Listed here are the band gaps of 8 crystals that contain scandium, as obtained from r2SCAN calculations run in the unnamed plane-wave code. Unlike the other columns, the mean atomic mass is taken from the formula, not from the calculations.

```
crystal	structure	band gap (eV)	mean atomic mass (u)
ScAlCO	P6_3mc	1.5	25
KScSe2	P4/nmm	0.7	60
Ba2ScCuO4	P4/mmm	2.4	56
ScAlN2	R-3m	1.2	25
ScTl2Co3	P6/mmm	0.0	105
ScSi	Cmcm	0.0	37
ScAl3	I4/mmm	0.0	31
Sc2Al	I4/mmm	0.0	39
```

In this table, the band gap and the mean atomic mass show no clear relation.